Formation energy, effective electron mass, mean nearest-neighbour distance and band gap for a set of crystals that contain magnesium

The table lists formation energy, effective electron mass, mean nearest-neighbour distance and band gap for 14 crystals that contain magnesium. All values were obtained from r2SCAN calculations in VASP 6.6.1.

| crystal | structure | formation energy (eV/atom) | electron mass (mₑ) | mean nearest-neighbour distance (Å) | band gap (eV) |
|---|---|---|---|---|---|
| CaMg2S3O12 | P6_3/m | −2.2605 | 0.679 | 1.581 | 6.64 |
| MgSiO3 | R32 | −2.9041 | 0.394 | 1.836 | 6.10 |
| Mg4SiGeO8 | P3m1 | −2.8008 | 0.436 | 1.802 | 4.74 |
| Mg6ZnO7 | I4/mmm | −2.8292 | 0.455 | 2.095 | 3.60 |
| Mg3BeSe4 | P-43m | −1.2912 | 0.218 | 2.393 | 3.38 |
| CaMg2S3 | P-3m1 | −1.9123 | 0.492 | 2.654 | 3.27 |
| Mg4AsCl5 | P-62m | −1.6777 | 0.324 | 2.518 | 3.19 |
| MgAl2SnO6 | R32 | −2.6939 | 0.362 | 1.907 | 2.29 |
| Ca3Mg5C16 | Fmmm | 0.0984 | 0.471 | 1.597 | 2.27 |
| Mg3Zn2Cd3Se8 | Pm | −1.0321 | 0.147 | 2.529 | 1.79 |
| MgCdTeSe | Pmm2 | −0.9420 | 0.164 | 2.667 | 1.68 |
| YMgNO | P4/mmm | −2.3544 | 0.304 | 2.257 | 1.55 |
| Mg3Zn2Cd3O8 | Pmm2 | −1.9381 | 0.236 | 2.125 | 1.51 |
| RbMg2AsSe | I-4m2 | −0.9111 | 0.179 | 2.672 | 0.99 |

In general, mean nearest-neighbour distance falls as effective electron mass rises in this set. Compared with MgAl2SnO6, CaMg2S3 has a larger effective electron mass (0.492 mₑ versus 0.362 mₑ) and yet a larger mean nearest-neighbour distance (2.654 Å versus 1.907 Å). Crystals that contain calcium (3 in total) have a mean effective electron mass of 0.547 mₑ, against 0.293 mₑ for the others.